**Results for crystals of space group P3m1 that contain nitrogen: band gaps**

We calculated the band gaps of 10 crystals of space group P3m1 that contain nitrogen with LDA, using FLEUR. The values are collected below. The crystal structures were relaxed beforehand with PBE. Mean atomic masses come directly from the formulas, not from the calculations.

```
crystal    mean atomic mass (u)  band gap (eV)
Y3Sc2InN6                    46           0.41
MgSnN2                       43           0.00
GaBPN                        31           0.37
CdSiN2                       42           0.00
InBN2                        38           0.82
Ga2PN                        46           0.00
AlBPN                        21           1.26
InBPN                        43           0.00
Al2GaInN4                    37           1.19
ZrHf2C2N                     81           0.00
```

- Replacing the element by the next one down its group lowers the band gap every time: AlBPN 1.26 eV, GaBPN 0.37 eV, InBPN 0.00 eV.
- The mean atomic mass and the band gap tend to move in opposite directions: where the mean atomic mass is higher, the band gap is usually smaller.
- Y3Sc2InN6 and CdSiN2 break the pattern. Y3Sc2InN6 has the higher mean atomic mass, 46 u to 42 u, but its band gap is larger, 0.41 eV to 0.00 eV.